Calculations with HSE06 in the unnamed code gave the change in volume per atom, distance to the site's neighbours and density of states near the Fermi level of 15 point defects in crystals that contain copper. The table shows the results.

```
crystal   crystal structure                      defect  change in volume (%)  mean distance to neighbours (Å)  DOS within 0.4 eV of the Fermi level (states/eV per atom)
SrCu2O3                Cmmm  Li-doped, cell of 36 atoms                -0.354                             1.99                                                       0.20
Ca2CuO3                Immm  In-doped, cell of 30 atoms                 3.491                             2.04                                                       0.11
LaCuO3                 R-3c                      25% Cd                 6.194                             2.15                                                       0.20
Cu3AsSe4              I-42m  Mo-doped, cell of 32 atoms                 0.300                             2.35                                                       0.14
Cu2GeSe3               Imm2  Ga-doped, cell of 30 atoms                -0.272                             2.44                                                       0.16
CaCuO2               P4/mmm  Bi-doped, cell of 32 atoms                 1.796                             2.49                                                       0.13
Al3Cu2                P-3m1  In-doped, cell of 30 atoms                 1.945                             2.61                                                       0.22
Cu3Pt            Cu3Au type  Pd-doped, cell of 32 atoms                 0.053                             2.63                                                       0.27
CuSn              NiAs type  Al-doped, cell of 32 atoms                -1.421                             2.63                                                       0.25
CuPd              CsCl type                    12.5% Pt                 1.582                             2.65                                                       0.44
Cu3Pd            Cu3Au type                    8.33% Au                 2.929                             2.69                                                       0.24
La2CuO4              I4/mmm  Se-doped, cell of 35 atoms                 4.404                             2.73                                                       0.24
Cu3Sn              P6_3/mmc                    5.56% Mn                 1.543                             2.77                                                       0.23
CuPt7                 Fm-3m  Au-doped, cell of 32 atoms                 0.554                             2.78                                                       0.81
ScInCu             P6_3/mmc  Hf-doped, cell of 36 atoms                -0.226                             3.06                                                       0.54
```

In most cases, a larger distance to the site's neighbours comes with a higher density of states near the Fermi level. Cu3Sn with 5.56% Mn and Pd-doped Cu3Pt go against this trend. Cu3Sn with 5.56% Mn has the larger distance to the site's neighbours of the two, 2.77 Å against 2.63 Å. Yet its density of states near the Fermi level is lower: 0.23 states/eV per atom against 0.27 states/eV per atom. The lowest density of states near the Fermi level belongs to In-doped Ca2CuO3 (0.11 states/eV per atom). The highest belongs to Au-doped CuPt7 (0.81 states/eV per atom). Cu3Sn with 5.56% Mn and Au-doped CuPt7 have nearly the same distance to the site's neighbours, 2.77 Å and 2.78 Å. Their density of states near the Fermi level differs clearly: 0.23 states/eV per atom against 0.81 states/eV per atom.